Calculated values for hafnium vacancies: outward shift of the neighbours and defect formation energy

Collected below are the outward shift of the neighbours and defect formation energy of 9 hafnium vacancies, obtained from MACE-MPA-0 calculations carried out with MACE.

| crystal | crystal structure | defect | mean outward shift of neighbours (Å) | defect formation energy (eV) |
|---|---|---|---|---|
| ZrHfO4 | Cmmm | Hf vacancy, cell of 23 atoms | 0.364 | 15.5 |
| Hf3TiO8 | P-43m | Hf vacancy, cell of 23 atoms | 0.233 | 16.2 |
| Hf2GeSnO8 | Pmmm | Hf vacancy (site 2 of 3), cell of 23 atoms | 0.129 | 16.3 |
| Zr2Hf2C3N | R-3m | Hf vacancy, cell of 31 atoms | 0.119 | 6.2 |
| ZrHfN2 | P4/nmm | Hf vacancy, cell of 31 atoms | 0.087 | 2.4 |
| HfV2 | cubic Laves | Hf vacancy, cell of 23 atoms | 0.068 | 3.5 |
| HfNb3N4 | P-6m2 | Hf vacancy, cell of 31 atoms | 0.041 | 2.1 |
| HfSi2 | Cmcm | Hf vacancy, cell of 29 atoms | -0.098 | 3.7 |
| HfTiSi4 | Amm2 | Hf vacancy, cell of 29 atoms | -0.106 | 3.5 |

Of the crystals listed, the Hf vacancy in Hf2GeSnO8 has the highest defect formation energy, at 16.3 eV, and the Hf vacancy in HfNb3N4 the lowest, at 2.1 eV. Where the outward shift of the neighbours is larger, the defect formation energy is usually higher too. The tendency is not without exceptions. Thus the Hf vacancy in ZrHfN2 has a larger outward shift of the neighbours than the Hf vacancy in HfSi2 (0.087 Å against -0.098 Å), yet its defect formation energy is lower: 2.4 eV compared with 3.7 eV. Splitting the table, one finds a mean defect formation energy of 16.0 eV among the 3 crystals that contain oxygen and of 3.6 eV among the others. Here the defects carry no charge, and the energies assume that atoms are exchanged with the pure elements.